Band gap and transverse speed of sound for a set of crystals that contain cadmium

Using VASP 6.6.1 with PBEsol, we calculated the band gap and transverse speed of sound of 14 crystals that contain cadmium. Here are the numbers.

```
crystal            band gap (eV)  transverse speed of sound (km/s)
ZnCdW2O8 (P2)               2.88                             2.313
Be2CdN2 (P-3m1)             1.31                             3.530
MgCdSi2As4 (I-4)            1.10                             2.609
MgCdO2 (R3m)                0.70                             2.384
Cd3Se2S (I-4m2)             0.61                             1.721
Cd2AsP3 (C2)                0.60                             2.309
Cd6Te5Se (Cm)               0.51                             1.565
Cd2TeSe (I-42d)             0.50                             1.596
Cd2Si2Sb3As (C2)            0.19                             2.190
Al2Cd (CdI2 type)           0.00                             1.791
ZnCdHgSe3 (P3m1)            0.00                             1.639
YCdPt (I4mm)                0.00                             1.775
CdO (wurtzite)              0.00                             1.575
Cd3HgTe2S2 (P3m1)           0.00                             1.519
```

For the transverse speed of sound, the range runs from 1.519 km/s for Cd3HgTe2S2 up to 3.530 km/s for Be2CdN2. As a rule of thumb for this table, the larger the band gap, the higher the transverse speed of sound, although the trend is not strict. One exception is Cd6Te5Se compared with Al2Cd: Cd6Te5Se has the larger band gap of the two (0.51 eV against 0.00 eV), yet its transverse speed of sound is lower (1.565 km/s against 1.791 km/s). The mean transverse speed of sound is 1.560 km/s for the group of 3 crystals that contain tellurium, against 2.167 km/s outside that group.